### Calculated mean nearest-neighbour distance, elastic constant C44 and elastic constant C13 for crystals of space group R3m

Each row gives one of 9 crystals of space group R3m, with the mean nearest-neighbour distance, elastic constant C44 and elastic constant C13 calculated with PET-OMAD-S in UPET. Whether each of these crystals can be made is not settled by such calculations. Some of them exist only on paper.

```json
[
  {"crystal": "Mg5SeS4", "mean nearest-neighbour distance (Å)": 2.456, "C44 (GPa)": 13.6, "C13 (GPa)": 38},
  {"crystal": "ZnInBiTe", "mean nearest-neighbour distance (Å)": 2.743, "C44 (GPa)": 15.2, "C13 (GPa)": 23},
  {"crystal": "HgSiSb2", "mean nearest-neighbour distance (Å)": 2.630, "C44 (GPa)": 16.7, "C13 (GPa)": 35},
  {"crystal": "Zn8Hg2Te4SeS5", "mean nearest-neighbour distance (Å)": 2.435, "C44 (GPa)": 19.9, "C13 (GPa)": 38},
  {"crystal": "ZnHgS2", "mean nearest-neighbour distance (Å)": 2.373, "C44 (GPa)": 21.1, "C13 (GPa)": 46},
  {"crystal": "PdPtTe2", "mean nearest-neighbour distance (Å)": 2.622, "C44 (GPa)": 23.2, "C13 (GPa)": 56},
  {"crystal": "Ga4Sb2AsP", "mean nearest-neighbour distance (Å)": 2.478, "C44 (GPa)": 27.4, "C13 (GPa)": 31},
  {"crystal": "ZrHf2N4", "mean nearest-neighbour distance (Å)": 2.103, "C44 (GPa)": 109.4, "C13 (GPa)": 109},
  {"crystal": "TiTa2NbC4", "mean nearest-neighbour distance (Å)": 2.194, "C44 (GPa)": 193.5, "C13 (GPa)": 199}
]
```

At 2.743 Å, the mean nearest-neighbour distance of ZnInBiTe is the largest in the table. That of ZrHf2N4, at 2.103 Å, is the smallest. A higher elastic constant C13 mostly goes with a smaller mean nearest-neighbour distance. PdPtTe2 has a higher elastic constant C13 than Zn8Hg2Te4SeS5 (56 GPa against 38 GPa). Its mean nearest-neighbour distance, at 2.622 Å, is nevertheless larger than the 2.435 Å of Zn8Hg2Te4SeS5.